For 14 crystals of three elements, the table gives the densities of states near the Fermi level as calculated with PBEsol in Quantum ESPRESSO. Before these calculations, we relax the crystal structures with PBE. Unlike the other columns, the mean atomic mass is not a calculated result but follows from the formula.

| crystal | structure | mean atomic mass (u) | DOS within 0.2 eV of the Fermi level (states/eV per atom) |
|---|---|---|---|
| SiGe2Pb3 | P3m1 | 132 | 0.159 |
| Ge4SnC3 | P3m1 | 56 | 0.224 |
| AuPtSi2 | P2_1/m | 112 | 0.308 |
| CuAu3Sn4 | P2/m | 141 | 0.353 |
| TiInN2 | C2/m | 48 | 0.414 |
| Zn4CuRu | P6/mmm | 71 | 0.428 |
| Ga2CoAg | Amm2 | 77 | 0.481 |
| In2CuSn | P3m1 | 103 | 0.481 |
| NbW2Mo2 | Fmmm | 130 | 0.488 |
| ZnNi3C | Pm-3m | 51 | 0.836 |
| Rh6GePb | P-6m2 | 112 | 0.853 |
| LaCoO3 | cubic perovskite | 49 | 0.907 |
| NbV2In | Ama2 | 77 | 1.298 |
| La6SnPb | P4/mmm | 145 | 1.395 |

Of all entries, La6SnPb shows the highest density of states near the Fermi level (1.395 states/eV per atom), while SiGe2Pb3 shows the lowest density of states near the Fermi level (0.159 states/eV per atom). Knowing the density of states near the Fermi level of a crystal in this table tells us little about its mean atomic mass. Ga2CoAg and NbW2Mo2 have nearly the same density of states near the Fermi level, 0.481 states/eV per atom and 0.488 states/eV per atom, yet their mean atomic mass differs clearly: 77 u against 130 u.